Below are 10 crystals of space group R3m. For each one the table gives the effective electron mass and band gap, as calculated with PBEsol in GPAW.

| crystal | electron mass (mₑ) | band gap (eV) |
|---|---|---|
| ScAlN2 | 1.71 | 2.93 |
| TiCdAs2 | 1.29 | 0.30 |
| TiCdP2 | 1.16 | 0.31 |
| HfZnP2 | 0.82 | 0.46 |
| HfFe2MoSb2 | 0.42 | 0.38 |
| B2CS | 0.35 | 0.76 |
| Pt4TeS7 | 0.34 | 0.79 |
| AlBP2 | 0.32 | 0.34 |
| MgGeSeS | 0.27 | 0.83 |
| Hf4SeS7 | 0.24 | 0.30 |

In this table, band gap and effective electron mass show no clear relation to each other.